Formation energy, density and volume per atom calculated for crystals of space group P4mm

We consider 14 crystals of space group P4mm. Their formation energy, density and volume per atom were calculated at the PET-MAD-S 1.6 level with UPET 0.3.1 and are listed in the table.

```
crystal      formation energy (eV/atom)  density (g/cm³)  volume per atom (Å³)
Rb2Na2PBr                         −0.93             2.76                32.834
CsY2AsC                           −0.52             3.79                34.832
ScAl2GaN4                         −1.28             4.97                 9.378
Sc3Al2InN6                        −1.47             5.05                10.632
YNbCu2Si4                         −0.42             5.55                15.757
La2AsClF2                         −3.18             5.79                20.379
Nb2Si2CN                          −0.28             6.40                11.589
MgSn2Pb2Te5                       −0.27             6.87                31.755
Tl2BrCl                           −1.14             7.20                30.218
MgV3Cu3Pd                          0.08             7.26                13.555
WMoSi2Ge2                         −0.16             9.41                14.149
Ta2Si3Ge                          −0.29             9.77                14.701
Cu2Hg3Pt3                          0.05            16.30                16.733
Au3PtIr2                           0.09            20.13                16.095
```

Of all entries, Au3PtIr2 shows the highest density and Rb2Na2PBr the lowest, at 20.13 g/cm³ and 2.76 g/cm³ respectively. Crystals with a higher formation energy tend to have a higher density as well, although the trend is not strict. Compared with La2AsClF2, Rb2Na2PBr has a higher formation energy (−0.93 eV/atom versus −3.18 eV/atom) but a density that is lower (2.76 g/cm³ versus 5.79 g/cm³), contrary to the general tendency. A further exception is found for YNbCu2Si4 and Tl2BrCl: YNbCu2Si4 has the higher formation energy (−0.42 eV/atom against −1.14 eV/atom), yet its density of 5.55 g/cm³ is lower than the value of 7.20 g/cm³ for Tl2BrCl.